## Crystals that contain titanium: volume per atom and formation energy

For 13 crystals that contain titanium I calculated volume per atom and formation energy with PBEsol. The runs were done in Quantum ESPRESSO 7.5, and the results are in the table. Note on the mass column: it is determined by the formula and involves no calculation.

```
crystal	structure	volume per atom (Å³)	mean atomic mass (u)	formation energy (eV/atom)
Zr2TiNbO8	C222	13.19	37.60	-3.1604
TiO2	P6_222	19.66	26.62	-3.0328
HfTi2Pb3O9	Pmm2	13.15	69.32	-2.4724
Ti2SnPbO6	P4/mmm	11.93	51.76	-2.3360
TiV2AgO6	Cm	13.39	35.36	-2.2046
TiGe2O6	C222	17.70	32.12	-2.1015
Hf2TiN3	C2/m	10.77	74.48	-1.9374
Ti3CN2	P-3m1	9.49	30.60	-1.6359
HfTi7Si7Ge	Pm	14.93	48.92	-0.8298
TiNbC2	Imma	10.47	41.20	-0.8111
TiRu	Imma	14.26	74.47	-0.5173
Ti2Sn	P6_3/mmc	17.68	71.48	-0.4080
Ti3Cu7Mo3	R3m	13.14	67.41	0.0408
```

I see no consistent connection between volume per atom and mean atomic mass in these data. The largest volume per atom in the table belongs to TiO2 (19.66 Å³), the smallest to Ti3CN2 (9.49 Å³).